# Table of density and mean nearest-neighbour distance for crystals of space group C2/m that contain lead

For 16 crystals of space group C2/m that contain lead, density and mean nearest-neighbour distance were computed with MACE-MPA-0, using MACE 0.3.16, and are collected below.

```
crystal	density (g/cm³)	mean nearest-neighbour distance (Å)
HfRuPb2O6	9.7	2.145
Mg3SnPb2Se6	5.9	2.861
Hg2Pb3S5	7.8	2.787
Pb4Te3Se	7.9	3.199
K2SiPbTe4	5.0	3.030
ZnCdPb10Te12	7.7	3.136
Pb6Se5S	7.8	3.064
Ba2PbBiO6	7.8	2.315
Pb5Se3S2	7.6	3.038
AlPb	7.7	3.001
Hg2Pb3Te5	8.3	3.108
SnPb5Te6	7.6	3.246
Ca2SnPbO6	6.1	2.151
SnPb5Se6	7.6	3.074
SnPb5S6	6.9	2.970
Si2Pb	5.5	2.467
```

SnPb5Te6 has the largest mean nearest-neighbour distance of the set, 3.246 Å, while the smallest mean nearest-neighbour distance is that of HfRuPb2O6, 2.145 Å. Knowing the density of a crystal here says little about its mean nearest-neighbour distance. Replacing one element by the next one down its group raises the mean nearest-neighbour distance every time: SnPb5S6 2.970 Å, SnPb5Se6 3.074 Å, SnPb5Te6 3.246 Å. With almost equal density, 7.9 g/cm³ for Pb4Te3Se and 7.8 g/cm³ for Ba2PbBiO6, the two still end up far apart in mean nearest-neighbour distance, at 3.199 Å and 2.315 Å.